For 8 crystals that contain tellurium, the densities of states near the Fermi level were calculated with LDA using GPAW with local orbitals. The results are collected in the following table. Prior to these calculations, all structures were relaxed with rev-vdW-DF2. The mean atomic mass is obtained from the composition and does not depend on the calculations.

| crystal | structure | mean atomic mass (u) | DOS within 0.2 eV of the Fermi level (states/eV per atom) |
|---|---|---|---|
| Cd4Te2SeS | Pm | 101.98 | 0.259 |
| PtMoTe4 | P2/m | 133.57 | 0.665 |
| ScGaGe2Te5 | P3m1 | 99.77 | 0.403 |
| PtSnTe4 | P2/m | 137.36 | 0.384 |
| Cd4TeSeS2 | Pmm2 | 90.04 | 0.161 |
| TaWTe4 | P-6m2 | 145.86 | 0.530 |
| Cd4TeSe2S | Pmm2 | 95.91 | 0.224 |
| CoTe2 | CdI2 type | 104.71 | 0.570 |

Of the crystals in the table, PtMoTe4 has the highest density of states near the Fermi level at 0.665 states/eV per atom, and Cd4TeSeS2 the lowest at 0.161 states/eV per atom. A higher mean atomic mass mostly goes together with a higher density of states near the Fermi level in this table. One departure from the trend concerns PtSnTe4 and CoTe2. With a mean atomic mass of 137.36 u, PtSnTe4 lies above CoTe2 at 104.71 u, but its density of states near the Fermi level, 0.384 states/eV per atom, is lower than that of CoTe2, 0.570 states/eV per atom.